### Films that contain aluminium, ionisation energy, minimum direct gap and electron affinity

This table holds the calculated ionisation energy, minimum direct gap and electron affinity of 9 films that contain aluminium. The calculations were done in VASP at the PBE+D3(BJ) level. The structures used here come from an earlier relaxation with PBEsol.

```
crystal,crystal structure,film,ionisation energy (eV),minimum direct gap (eV),electron affinity (eV)
AlN(10-10),wurtzite,8.1 Å,5.637,2.7,3.051
AlGa2As3(11-20),P3m1,4.0 Å,5.325,1.8,3.674
Al2GaSb2As(100),Imm2,4.2 Å,5.162,1.6,3.695
GaAlSb2(11-20),R3m,4.3 Å,4.938,1.4,3.760
Al2BSbAs2(100),Imm2,3.9 Å,5.359,1.6,3.798
AlP(10-10),wurtzite,10.0 Å,5.700,1.9,3.879
AlGaInAs3(11-20),P3m1,8.2 Å,5.065,1.3,3.972
AlInO3(10-10),P6_3/mmc,11.3 Å,5.567,1.5,4.212
Al2GaP3(010),Imm2,5.8 Å,5.518,0.7,4.992
```

Crystals with a larger electron affinity mostly have a smaller minimum direct gap. This does not hold for AlP(10-10) and Al2GaSb2As(100). The electron affinity of AlP(10-10) is larger (3.879 eV against 3.695 eV), but its minimum direct gap of 1.9 eV is larger than the 1.6 eV of Al2GaSb2As(100). If you take only the 5 crystals that contain gallium, the mean minimum direct gap is 1.4 eV, compared with 1.9 eV for the rest.